Crystals of space group P-4m2 compared by net spin moment per atom and density of states near the Fermi level

Using SIESTA at the LDA level, the net spin moment per atom and density of states near the Fermi level were obtained for 17 crystals of space group P-4m2. They are listed below. The crystal structures had previously been relaxed with PBEsol. The mean atomic mass needs no calculation beyond the formula itself.

| crystal | net moment per atom (μB) | mean atomic mass (u) | DOS within 0.2 eV of the Fermi level (states/eV per atom) |
|---|---|---|---|
| Mn3Fe3Co2 | 1.783 | 56.28 | 1.042 |
| Fe3Co2Pt3 | 1.550 | 108.83 | 0.989 |
| MnCo4Ni3 | 1.335 | 58.34 | 1.137 |
| FeCo3Ni3Pd | 1.202 | 64.39 | 1.157 |
| CrFeCo3Cu3 | 0.736 | 59.41 | 1.093 |
| NbFeCo3Cu3 | 0.562 | 64.52 | 0.588 |
| FeCo3Cu3Mo | 0.520 | 64.90 | 0.984 |
| FeCo3Cu3W | 0.502 | 75.89 | 0.933 |
| MnAl2FeSn2 | 0.359 | 67.03 | 0.811 |
| TiCo3Pt3Mo | 0.106 | 113.23 | 0.855 |
| RbVCuN2 | 0.056 | 45.59 | 0.507 |
| KVCuN2 | 0.053 | 36.32 | 0.480 |
| CsVCuN2 | 0.047 | 55.08 | 0.482 |
| Y2Ti2S3O3 | 0.001 | 41.77 | 0.641 |
| Nb2Co3Pt3 | 0.000 | 118.48 | 0.678 |
| Mn2CuAgAs2 | 0.000 | 71.86 | 0.322 |
| Mn2CuAgSb2 | 0.000 | 87.47 | 0.572 |

Crystals with a higher density of states near the Fermi level mostly have a larger net spin moment per atom as well. TiCo3Pt3Mo and NbFeCo3Cu3 go against this: TiCo3Pt3Mo has the higher density of states near the Fermi level (0.855 states/eV per atom against 0.588 states/eV per atom), yet its net spin moment per atom is smaller (0.106 μB against 0.562 μB). The mean net spin moment per atom is 0.830 μB over the 10 crystals that contain cobalt and 0.074 μB over the remainder. The series KVCuN2 0.053 μB, RbVCuN2 0.056 μB, CsVCuN2 0.047 μB varies one element down a group, yet the net spin moment per atom shows no steady trend.

Calculations of this kind do not show whether all of these crystals can be made, and some exist only on paper.